**Crystals that contain cadmium and their calculated Poisson's ratio, formation energy and mean nearest-neighbour distance**

This brief covers 11 crystals that contain cadmium. Their Poisson's ratio, formation energy and mean nearest-neighbour distance, as listed in the table, were calculated with SevenNet-l3i5 in SevenNet 0.13.0.

\begin{tabular}{lrrr}
\hline
crystal & Poisson's ratio & formation energy (eV/atom) & mean nearest-neighbour distance (Å) \\
\hline
Cd3BN3 (P4/mmm) & 0.377 & 0.17 & 1.917 \\
Cd2Si2SbAs3 (C2) & 0.347 & -0.07 & 2.489 \\
CdSiN2 (P3m1) & 0.322 & -0.12 & 1.843 \\
Cd4Si3GeAs4P4 (P1) & 0.336 & -0.16 & 2.388 \\
MnCdTe2 (R3m) & 0.366 & -0.29 & 2.772 \\
Cd4Te3S (Pmm2) & 0.343 & -0.50 & 2.729 \\
CdSe (wurtzite) & 0.366 & -0.62 & 2.688 \\
Zn2Cd5O7 (C2/m) & 0.356 & -1.07 & 2.228 \\
ThCdSe3 (Cmcm) & 0.368 & -1.24 & 2.854 \\
Mg2ZnCd3O6 (P2/m) & 0.332 & -1.52 & 2.121 \\
Mg2ZnCdO4 (Pm) & 0.351 & -1.90 & 2.016 \\
\hline
\end{tabular}

In terms of formation energy, Cd3BN3 (0.17 eV/atom) and Mg2ZnCdO4 (-1.90 eV/atom) mark the two ends of the range. No clear relation between formation energy and mean nearest-neighbour distance is evident in this table. Of the crystals listed, 3 contain oxygen. Their mean formation energy is -1.50 eV/atom, while that of the others is -0.35 eV/atom.